### Crystals that contain gallium: maximum zone-centre phonon frequency without LO shift, formation energy and minimum optical phonon frequency

We look at the maximum zone-centre phonon frequency without LO shift, formation energy and minimum optical phonon frequency of 12 crystals that contain gallium. The numbers are calculated, not measured. The method is SevenNet-0, and the program is SevenNet.

```json
[
  {"crystal": "Sc2Al3GaN6", "structure": "P4mm", "max. phonon at Γ, no LO shift (cm⁻¹)": 806.80, "formation energy (eV/atom)": -1.21, "min. optical phonon at Γ (cm⁻¹)": 52.1},
  {"crystal": "Na2AlGaO4", "structure": "Pc", "max. phonon at Γ, no LO shift (cm⁻¹)": 783.46, "formation energy (eV/atom)": -2.26, "min. optical phonon at Γ (cm⁻¹)": 111.0},
  {"crystal": "LuGaO3", "structure": "Cm", "max. phonon at Γ, no LO shift (cm⁻¹)": 766.27, "formation energy (eV/atom)": -2.64, "min. optical phonon at Γ (cm⁻¹)": 77.8},
  {"crystal": "AlGaBAs3", "structure": "P3m1", "max. phonon at Γ, no LO shift (cm⁻¹)": 534.40, "formation energy (eV/atom)": -0.12, "min. optical phonon at Γ (cm⁻¹)": 60.4},
  {"crystal": "LuYGa2O6", "structure": "P4/mmm", "max. phonon at Γ, no LO shift (cm⁻¹)": 781.13, "formation energy (eV/atom)": -2.42, "min. optical phonon at Γ (cm⁻¹)": -322.0},
  {"crystal": "Nb2GaC", "structure": "P6_3/mmc", "max. phonon at Γ, no LO shift (cm⁻¹)": 600.51, "formation energy (eV/atom)": -0.55, "min. optical phonon at Γ (cm⁻¹)": 56.2},
  {"crystal": "Li2Ga2TeO3", "structure": "C2", "max. phonon at Γ, no LO shift (cm⁻¹)": 597.76, "formation energy (eV/atom)": -1.57, "min. optical phonon at Γ (cm⁻¹)": 38.1},
  {"crystal": "Sc2GaIn2N5", "structure": "Imm2", "max. phonon at Γ, no LO shift (cm⁻¹)": 548.19, "formation energy (eV/atom)": -0.68, "min. optical phonon at Γ (cm⁻¹)": -118.0},
  {"crystal": "GaTlTeS", "structure": "Fmmm", "max. phonon at Γ, no LO shift (cm⁻¹)": 269.40, "formation energy (eV/atom)": -0.03, "min. optical phonon at Γ (cm⁻¹)": -99.4},
  {"crystal": "Ga3InP4", "structure": "Amm2", "max. phonon at Γ, no LO shift (cm⁻¹)": 344.46, "formation energy (eV/atom)": -0.35, "min. optical phonon at Γ (cm⁻¹)": 61.0},
  {"crystal": "AlGa2SbAs2", "structure": "Imm2", "max. phonon at Γ, no LO shift (cm⁻¹)": 310.82, "formation energy (eV/atom)": -0.30, "min. optical phonon at Γ (cm⁻¹)": 65.9},
  {"crystal": "MgAlGaSe4", "structure": "I-4", "max. phonon at Γ, no LO shift (cm⁻¹)": 330.26, "formation energy (eV/atom)": -0.90, "min. optical phonon at Γ (cm⁻¹)": 77.2}
]
```

There is no clear tendency linking the minimum optical phonon frequency to the formation energy here. The range of the minimum optical phonon frequency runs from -322.0 cm⁻¹ for LuYGa2O6 to 111.0 cm⁻¹ for Na2AlGaO4. The table lists negative phonon frequencies. By convention, a negative value here marks an imaginary frequency. The structure in this form is therefore not stable.